The following table presents calculated values of the elastic constant C13, linear thermal expansion coefficient at 300 K and mean nearest-neighbour distance for 7 crystals of space group P4/nmm. The calculations were performed in Quantum ESPRESSO with PBEsol.

| crystal | C13 (GPa) | linear thermal expansion at 300 K (×10⁻⁶/K) | mean nearest-neighbour distance (Å) |
|---|---|---|---|
| RbLiS | 17.9 | 28 | 2.776 |
| LiBeSb | 19.5 | 23 | 2.628 |
| SrIF | 12.5 | 22 | 2.785 |
| NaZnP | 25.1 | 20 | 2.635 |
| CaZnAsF | 39.7 | 17 | 2.439 |
| SrZnAsF | 38.4 | 17 | 2.508 |
| BaZnAsF | 39.4 | 16 | 2.594 |

The mean nearest-neighbour distance and the elastic constant C13 tend to move in opposite directions: crystals with a larger mean nearest-neighbour distance mostly show a lower elastic constant C13. The tendency does not hold for NaZnP and LiBeSb. The mean nearest-neighbour distance is 2.635 Å for NaZnP and 2.628 Å for LiBeSb, but the elastic constant C13 of NaZnP, 25.1 GPa, is higher than the 19.5 GPa of LiBeSb. As one element is replaced by its heavier group neighbours (CaZnAsF 2.439 Å, SrZnAsF 2.508 Å, BaZnAsF 2.594 Å), the mean nearest-neighbour distance grows steadily. Of the crystals in the table, SrIF has the largest mean nearest-neighbour distance (2.785 Å) and CaZnAsF the smallest (2.439 Å).